Below are product of resistivity and mean free path, Drude plasma energy and longitudinal speed of sound for 12 crystals that contain hafnium. The values were computed with PBEsol, using VASP.

\begin{tabular}{lrrrr}
\hline
crystal & structure & resistivity × mean free path (×10⁻¹⁶ Ω m²) & Drude plasma energy (eV) & longitudinal speed of sound (km/s) \\
\hline
HfTi2N3 & Immm & 7.09 & 7.15 & 7.803 \\
HfIr3 & Cu3Au type & 7.75 & 6.07 & 5.092 \\
HfW2C3 & P-3m1 & 8.75 & 5.74 & 6.327 \\
HfTaN2 & P-3m1 & 9.89 & 5.36 & 6.362 \\
ZrHf2CN2 & I4mm & 10.15 & 6.74 & 6.758 \\
HfTiCN & P4/mmm & 10.20 & 5.95 & 7.487 \\
HfSi2 & Fddd & 12.38 & 5.75 & 6.001 \\
HfTi2C2N & I4mm & 12.44 & 5.03 & 8.078 \\
LaHfN2 & R-3m & 13.36 & 5.39 & 6.011 \\
Hf2Si & I4/mcm & 18.80 & 3.63 & 4.984 \\
Hf2TiC3 & I4/mmm & 29.41 & 3.19 & 6.886 \\
ZrHfC2 & P4/mmm & 30.22 & 3.23 & 7.043 \\
\hline
\end{tabular}

Sorting by Drude plasma energy gives no clear pattern in longitudinal speed of sound. The highest longitudinal speed of sound belongs to HfTi2C2N, at 8.078 km/s. The lowest belongs to Hf2Si, at 4.984 km/s. The 4 crystals that contain titanium have a mean longitudinal speed of sound of 7.563 km/s, the others one of 6.072 km/s.